### Calculated work function and density of states near the Fermi level for films that contain magnesium

This page collects calculated values of work function and density of states near the Fermi level for 10 films that contain magnesium. All calculations were carried out in the unnamed code with PBEsol.

```
crystal          crystal structure                     film  work function (eV)  DOS within 0.2 eV of the Fermi level (states/eV per atom)
Mg3NiO4(10-10)                   –  12 Å, Ni at the surface               5.554                                                        0.3
MgTi(110)                CsCl type                    7.1 Å               4.199                                                        1.7
Mg2AgHg3(001)                    –  14 Å, Ag at the surface               4.146                                                        0.4
Mg3Cd3Sn2(0001)                  –  10 Å, Cd at the surface               4.002                                                        0.4
MgAl3Si2(010)                    –   7 Å, Si at the surface               3.917                                                        0.4
Mg2Sc6O(111)                 Fm-3m                   15.6 Å               3.870                                                        1.1
MgSc(110)                CsCl type                   15.1 Å               3.810                                                        1.4
MgAl5(010)                    C2/m                    8.8 Å               3.701                                                        0.4
MgB2(10-11)                 P6/mmm                   10.6 Å               3.611                                                        0.3
MgSc2N(11-20)             P6_3/mmc                    4.8 Å               3.169                                                        1.2
```

A mean density of states near the Fermi level of 1.2 states/eV per atom is found for the 3 crystals that contain scandium, against 0.6 states/eV per atom for all other entries. The density of states near the Fermi level and the work function appear to be unrelated for the crystals considered here.